# Computed transverse speed of sound, shear modulus, mean nearest-neighbour distance and elastic constant C44 of crystals that contain arsenic

The data set covers 10 crystals that contain arsenic. For each crystal it gives transverse speed of sound, shear modulus, mean nearest-neighbour distance and elastic constant C44, calculated with PBEsol using VASP.

```
crystal        structure  transverse speed of sound (km/s)  shear modulus (GPa)  mean nearest-neighbour distance (Å)  C44 (GPa)
Rb2Ca2SbAs          P4mm                               1.8                10.74                                3.199       6.87
Ca2As             I4/mmm                               3.2                32.62                                2.979      29.69
CsMg4As2P         P4/mmm                               2.5                20.72                                2.777      12.45
K3Cu3As2            R-3m                               1.8                13.35                                2.736      16.48
Ga2InBi2As         I-4m2                               1.7                18.84                                2.659      23.06
ZrRhAs      half-Heusler                               2.8                63.12                                2.613      74.01
In5As2P3           I-4m2                               2.4                29.82                                2.571      39.26
AlGa2As3            P3m1                               3.0                41.91                                2.452      36.88
Ga3As2P            I-4m2                               3.1                46.36                                2.409      58.68
InBAsN              P3m1                               3.3                65.01                                1.841      40.12
```

The mean nearest-neighbour distances mostly run against the elastic constants C44. A crystal with a higher elastic constant C44 usually has a smaller mean nearest-neighbour distance. Compare Ca2As with K3Cu3As2. The elastic constant C44 of Ca2As, 29.69 GPa, is higher than the 16.48 GPa of K3Cu3As2. The mean nearest-neighbour distance of Ca2As, 2.979 Å, is larger than the 2.736 Å of K3Cu3As2. This goes against the tendency. ZrRhAs and AlGa2As3 likewise break the pattern. The elastic constant C44 is higher for ZrRhAs (74.01 GPa) than for AlGa2As3 (36.88 GPa). The mean nearest-neighbour distance of ZrRhAs (2.613 Å) is still larger than that of AlGa2As3 (2.452 Å).

Whether all of these crystals can be made is not shown by these calculations. Some have never been made.